This table contains calculated values of density of states near the Fermi level, density and formation energy for 7 crystals that contain platinum. The calculations used r2SCAN and were carried out in the unnamed plane-wave code. Mean atomic masses are obtained from the formulas, not from the calculations.

| crystal | structure | mean atomic mass (u) | DOS within 0.2 eV of the Fermi level (states/eV per atom) | density (g/cm³) | formation energy (eV/atom) |
|---|---|---|---|---|---|
| Al3NiPt | P3m1 | 66.9 | 0.190 | 7.517 | -0.852 |
| YPtSn | half-Heusler | 134.2 | 0.962 | 9.227 | -1.141 |
| Pt5Si3Ge2 | C2/m | 120.5 | 0.342 | 12.200 | -0.372 |
| Fe4CoNi2Pt | P4/mmm | 74.3 | 0.796 | 10.297 | -0.145 |
| PtGe | I-4m2 | 133.9 | 0.489 | 13.056 | -0.027 |
| YAlPt2P | P4/nmm | 107.4 | 0.567 | 9.993 | -1.106 |
| Pt3Ru2 | R-3m | 157.5 | 1.003 | 17.910 | -0.011 |

On the whole, density follows formation energy. Entries with a higher formation energy mostly show a higher density. Compare Al3NiPt (formation energy -0.852 eV/atom, density 7.517 g/cm³) with YPtSn (formation energy -1.141 eV/atom, density 9.227 g/cm³). Here the crystal with the higher formation energy has the lower density.